**Table of densities of states near the Fermi level for crystals that contain cobalt**

For 12 crystals that contain cobalt, the densities of states near the Fermi level were calculated with optB88-vdW, using VASP, and the results are collected in the following table. All structures were first relaxed with PBEsol, and the calculations were then performed on them. The mean atomic mass is included for reference. It is derived from the formula, not from the calculations.

| crystal | structure | DOS within 0.2 eV of the Fermi level (states/eV per atom) | mean atomic mass (u) |
|---|---|---|---|
| Co2PdPt | P2_1/m | 1.1 | 104.84 |
| CoAg2Sn | P4/nmm | 0.4 | 98.35 |
| HfMnCo | Imma | 1.1 | 97.45 |
| CoNiCuPt | Pmmm | 1.3 | 94.06 |
| CoNi2Pt | P2/m | 1.3 | 92.85 |
| CoRu | Cmcm | 1.3 | 80.00 |
| Co3Pd2PtSi3 | Amm2 | 0.9 | 74.33 |
| MnCo2Pd | P2_1/m | 1.5 | 69.81 |
| MnCo | Pmmn | 1.6 | 56.94 |
| AlCo2Cu2 | Imm2 | 0.7 | 54.39 |
| V2CoNiSi2 | P-4m2 | 1.1 | 45.95 |
| CoNi3Si4 | Pm | 0.3 | 43.42 |

Of the crystals listed, MnCo has the highest density of states near the Fermi level, 1.6 states/eV per atom, and CoNi3Si4 the lowest, 0.3 states/eV per atom. No clear connection between the density of states near the Fermi level and the mean atomic mass can be seen among these crystals. For the 3 crystals that contain manganese, the density of states near the Fermi level averages 1.4 states/eV per atom, against 0.9 states/eV per atom for the other crystals. It should be kept in mind that such calculations do not establish whether every one of these crystals can be made. Some are known only on paper.